Maximum zone-centre phonon frequency without LO shift, volume per atom and density of crystals that contain palladium

Calculations with MACE-MPA-0 in MACE 0.3.16 give the maximum zone-centre phonon frequency without LO shift, volume per atom and density for the 8 crystals that contain palladium in the table below.

| crystal | structure | max. phonon at Γ, no LO shift (cm⁻¹) | volume per atom (Å³) | density (g/cm³) |
|---|---|---|---|---|
| Ni7PdSi8 | Pm | 386.1 | 12.416 | 6.2 |
| Al3InPd2 | Fmm2 | 264.6 | 17.222 | 6.6 |
| CaPd2 | cubic Laves | 220.5 | 19.422 | 7.2 |
| FePdSi2 | P2_1 | 374.9 | 12.212 | 7.4 |
| Ni2Pd4Si3 | Amm2 | 368.1 | 13.319 | 8.7 |
| InCuPd | P3m1 | 182.6 | 16.230 | 9.7 |
| InCuAgPd | F-43m | 158.2 | 16.614 | 9.8 |
| Cu3Pd3Sn2 | R-3m | 173.9 | 15.510 | 10.0 |

As a rule of thumb, a higher density goes with a lower maximum zone-centre phonon frequency without LO shift in this table, with some exceptions. FePdSi2 and Al3InPd2 go against this. Although FePdSi2 has the higher density of the two (7.4 g/cm³ and 6.6 g/cm³), its maximum zone-centre phonon frequency without LO shift of 374.9 cm⁻¹ is higher than the 264.6 cm⁻¹ of Al3InPd2. A further exception is found for Ni2Pd4Si3 and CaPd2. The density of Ni2Pd4Si3 is higher (8.7 g/cm³ against 7.2 g/cm³), but its maximum zone-centre phonon frequency without LO shift of 368.1 cm⁻¹ is higher than the 220.5 cm⁻¹ of CaPd2. The 3 crystals that contain copper have a mean density of 9.8 g/cm³, the others one of 7.2 g/cm³. Of all the crystals in the table, Cu3Pd3Sn2 has the highest density, 10.0 g/cm³, and Ni7PdSi8 the lowest, 6.2 g/cm³.